# Films with (11-20) faces: electron affinity and band gap

For 16 films with (11-20) faces, the electron affinity and band gap were calculated with PBEsol, using VASP 6.6.1. The results are given in the following table.

```
crystal	crystal structure	film	electron affinity (eV)	band gap (eV)
AlGa4Sb2As3(11-20)	R3m	8.3 Å	4.10	0.75
Sn(11-20)	R-3	7.0 Å, H-capped	4.00	0.71
Cd2TeSe(11-20)	R3m	4.5 Å	3.62	1.93
GaBSbAs(11-20)	R3m	3.8 Å	4.08	1.07
MgZnTe2(11-20)	P3m1	4.4 Å	3.02	2.82
Mg3Zn5Sn2O10(11-20)	–	8 Å, Sn at the surface	3.48	1.85
Cd2AsI(11-20)	R3m	6.7 Å	3.88	1.43
LuYO3(11-20)	P3m1	5.4 Å	1.63	2.30
InN(11-20)	wurtzite	3.5 Å	4.45	1.09
Na2PdC2(11-20)	P-3m1	8.9 Å	3.15	0.58
NbCuO3(11-20)	R-3c	7.7 Å	4.70	0.95
In2PN(11-20)	R3m	7.6 Å	4.56	0.60
Al2GaInN4(11-20)	P3m1	8.1 Å	4.16	1.30
MgCdSeS(11-20)	R3m	8.3 Å	3.97	2.13
Al2GaIn2P5(11-20)	R3m	6.0 Å	4.95	0.52
SiC(11-20)	wurtzite	6.2 Å, H-capped	2.03	3.25
```

As a tendency, the crystals whose electron affinity is larger show a smaller band gap. An exception is found in Al2GaInN4(11-20) and Na2PdC2(11-20): the electron affinity of Al2GaInN4(11-20) is larger (4.16 eV against 3.15 eV), but its band gap of 1.30 eV is larger than the 0.58 eV of Na2PdC2(11-20).

Of the crystals listed, 4 contain indium. Their mean electron affinity is 4.53 eV, while that of the others is 3.47 eV. Although Sn(11-20) and MgCdSeS(11-20) are close in electron affinity, at 4.00 eV and 3.97 eV, their band gap is 0.71 eV and 2.13 eV respectively. The electron affinity ranges from 1.63 eV for LuYO3(11-20) to 4.95 eV for Al2GaIn2P5(11-20).